Crystals that contain nitrogen: band gap, maximum zone-centre phonon frequency without LO shift and density

For 6 crystals that contain nitrogen, we calculated the band gap, maximum zone-centre phonon frequency without LO shift and density. The calculations used PBE+D3(BJ) and were carried out in VASP.

```
crystal,band gap (eV),"max. phonon at Γ, no LO shift (cm⁻¹)",density (g/cm³)
Zn2N (R-3m),0.0,331,6.61
InN (zinc blende),0.0,446,6.78
Mg2PbN2 (P-3m1),0.0,477,6.55
GaN (zinc blende),1.7,528,6.03
LiAlNCl (R3m),4.3,642,2.90
AlBPN (R3m),0.8,853,3.02
```

There is a clear tendency here. The band gap is usually smaller when the density is higher. GaN and AlBPN break the pattern. The density of GaN, 6.03 g/cm³, is higher than the 3.02 g/cm³ of AlBPN. Even so, its band gap is larger: 1.7 eV against 0.8 eV.